Energy above the bulk and effective hole mass calculated for single layers that contain selenium

The following table reports calculated energy above the bulk and effective hole mass for 17 single layers that contain selenium, obtained with r2SCAN+D3(BJ) in VASP.

```
crystal       energy above the bulk (J/m²)  hole mass (mₑ)
ZrHfSe4                                0.3           0.197
Ga2TeSe                                0.3           0.203
Hf2Se3S                                0.3           0.207
HfSeS                                  0.3           0.208
Hf3Se5S                                0.3           0.210
In4Te2SeS                              0.2           0.228
ZrHf2Se2S4                             0.3           0.241
Ga3In3Te2Se4                           0.2           0.287
TiPt2Se4S2                             0.4           0.337
Sn4Se7S                                0.3           0.361
Sn3Se5S                                0.3           0.404
BiSb5Te7Se2                            0.3           0.412
Hg3AsSe3SI                             0.4           0.530
ZrPtSe2S2                              0.4           0.691
BiSb3Te2Se4                            0.3           0.720
AlSe                                   0.2           0.754
GeAsSe                                 0.3           1.931
```

The energy above the bulk and the effective hole mass vary largely independently of one another in the present data. Of all entries, the effective hole mass is largest for GeAsSe, at 1.931 mₑ, and smallest for ZrHfSe4, at 0.197 mₑ.